**Results for crystals of three elements: mean nearest-neighbour distance, minimum optical phonon frequency and maximum zone-centre phonon frequency without LO shift**

Using PBEsol in VASP, we obtain the mean nearest-neighbour distance, minimum optical phonon frequency and maximum zone-centre phonon frequency without LO shift of 8 crystals of three elements. The table below lists the results.

```json
[
  {"crystal": "GeSn3O8", "structure": "P2", "mean nearest-neighbour distance (Å)": 1.964, "min. optical phonon at Γ (cm⁻¹)": 143, "max. phonon at Γ, no LO shift (cm⁻¹)": 730.1},
  {"crystal": "MnCr2S4", "structure": "spinel", "mean nearest-neighbour distance (Å)": 2.355, "min. optical phonon at Γ (cm⁻¹)": 125, "max. phonon at Γ, no LO shift (cm⁻¹)": 356.3},
  {"crystal": "LiAgTe", "structure": "half-Heusler", "mean nearest-neighbour distance (Å)": 2.815, "min. optical phonon at Γ (cm⁻¹)": 123, "max. phonon at Γ, no LO shift (cm⁻¹)": 208.0},
  {"crystal": "AlGa3P4", "structure": "I-42m", "mean nearest-neighbour distance (Å)": 2.357, "min. optical phonon at Γ (cm⁻¹)": 105, "max. phonon at Γ, no LO shift (cm⁻¹)": 438.8},
  {"crystal": "Si4GeC", "structure": "Imm2", "mean nearest-neighbour distance (Å)": 2.169, "min. optical phonon at Γ (cm⁻¹)": 100, "max. phonon at Γ, no LO shift (cm⁻¹)": 577.3},
  {"crystal": "BiPO4", "structure": "I4_1/a", "mean nearest-neighbour distance (Å)": 1.701, "min. optical phonon at Γ (cm⁻¹)": 81, "max. phonon at Γ, no LO shift (cm⁻¹)": 929.2},
  {"crystal": "Cu2AuSb", "structure": "F-43m", "mean nearest-neighbour distance (Å)": 2.768, "min. optical phonon at Γ (cm⁻¹)": 53, "max. phonon at Γ, no LO shift (cm⁻¹)": 109.2},
  {"crystal": "CsRbBr2", "structure": "P-3m1", "mean nearest-neighbour distance (Å)": 3.483, "min. optical phonon at Γ (cm⁻¹)": 46, "max. phonon at Γ, no LO shift (cm⁻¹)": 89.6}
]
```

The maximum zone-centre phonon frequency without LO shift ranges from 89.6 cm⁻¹ for CsRbBr2 to 929.2 cm⁻¹ for BiPO4. In most cases, a crystal with a higher maximum zone-centre phonon frequency without LO shift has a smaller mean nearest-neighbour distance. Compared with Cu2AuSb, LiAgTe has a higher maximum zone-centre phonon frequency without LO shift, 208.0 cm⁻¹ against 109.2 cm⁻¹, but a mean nearest-neighbour distance that is larger, 2.815 Å against 2.768 Å.